The following table contains the calculated density of states near the Fermi level, net spin moment per atom and degree of spin polarisation near the Fermi level for 8 crystals of space group P6_3/mmc. All values were obtained with PBEsol in FLEUR.

| crystal | DOS within 0.2 eV of the Fermi level (states/eV per atom) | net moment per atom (μB) | degree of spin polarisation (%) |
|---|---|---|---|
| MnFeSi | 0.717 | 0.9 | 7.8 |
| MnCoGe | 0.796 | 0.9 | 11.7 |
| MnAs | 0.969 | 1.6 | 27.6 |
| TiAg3 | 1.065 | 0.2 | 21.8 |
| SmAgO2 | 1.258 | 1.2 | 100.0 |
| LiSmO2 | 1.405 | 1.2 | 100.0 |
| NaSmO2 | 1.427 | 1.2 | 99.8 |
| KSmO2 | 1.482 | 1.2 | 95.7 |

Moving down the group gave a continuous decrease in the degree of spin polarisation near the Fermi level (LiSmO2 100.0 %, NaSmO2 99.8 %, KSmO2 95.7 %). When the crystals were compared pairwise, the one with the higher degree of spin polarisation near the Fermi level usually also had the higher density of states near the Fermi level. For SmAgO2 and KSmO2, the relation was reversed: SmAgO2 had the higher degree of spin polarisation near the Fermi level (100.0 %, compared with 95.7 %), yet its density of states near the Fermi level (1.258 states/eV per atom) was lower than that of KSmO2 (1.482 states/eV per atom). A mean degree of spin polarisation near the Fermi level of 98.9 % was found for the 4 crystals that contain samarium, against 17.2 % for the others.